Using VASP, the band gap and formation energy were calculated at the r2SCAN level for 6 crystals of four elements, and the values are summarised in the following table. Unlike the other columns, the mean atomic mass is obtained from the formula rather than from the calculations.

```
crystal,structure,mean atomic mass (u),band gap (eV),formation energy (eV/atom)
RbKBa3Sr3,Pm,100,0.000,0.12
GeSn2TeSe3,P1,96,0.000,-0.25
Ge3SnTe2Se2,Pmmm,94,0.000,-0.09
Na2YTe2F,Cmmm,68,1.264,-1.92
Ba2NbPbO6,Amm2,67,0.000,-2.64
MgCu5Se3S3,P3m1,56,0.000,-0.43
```

At 0.12 eV/atom, the formation energy of RbKBa3Sr3 is the highest in the set. The lowest value, -2.64 eV/atom, belongs to Ba2NbPbO6. Crystals with a higher formation energy generally have a higher mean atomic mass as well. The comparison of Ge3SnTe2Se2 with GeSn2TeSe3 runs counter to this trend. Although Ge3SnTe2Se2 has the higher formation energy of the two (-0.09 eV/atom against -0.25 eV/atom), its mean atomic mass is lower (94 u against 96 u). Of the crystals in the table, 3 contain selenium. Their mean formation energy is -0.26 eV/atom, whereas the remaining crystals average -1.48 eV/atom. These calculations cannot establish whether every crystal considered here can actually be synthesised. Some are known only as hypothetical structures.